## Computed density and volume per atom of selected crystals of three elements

This table contains calculated values of density and volume per atom for 14 crystals of three elements. All calculations were done in Quantum ESPRESSO 7.5 using rev-vdW-DF2.

```
crystal           structure  density (g/cm³)  volume per atom (Å³)
Al2Ge2O5              P-3m1            4.608                 11.18
CuBiH4                 Cmmm            6.798                 11.26
BaLiF3     cubic perovskite            5.229                 12.78
TlAuH4                 Cmmm            8.426                 13.32
ZnSn2O3              P4/nmm            5.656                 17.16
ZnSnO2                 P4mm            5.185                 17.30
Ta2I2F11                 C2            4.986                 18.31
ZrPtS4                P-3m1            5.594                 20.51
InCuBi                 I4mm            9.421                 22.76
ZnSnSe2                P4mm            5.594                 25.38
CdGeS2               I4/mcm            3.999                 25.86
Cu2SeBr2               Pmmm            4.642                 26.17
Sc2Ge2Te5              P3m1            5.621                 28.66
GeSnTe2              Pmc2_1            6.124                 30.27
```

InCuBi has the highest density (9.421 g/cm³) and CdGeS2 the lowest (3.999 g/cm³). A clear trend of the volume per atom with the density is not found for these crystals. To obtain the density in g/cm³, the mean atomic mass in u is divided by the volume per atom in Å³ and the result is multiplied by 1.6605. ZnSn2O3 and Sc2Ge2Te5 have nearly the same density (5.656 g/cm³ and 5.621 g/cm³) but clearly different volumes per atom (17.16 Å³ and 28.66 Å³).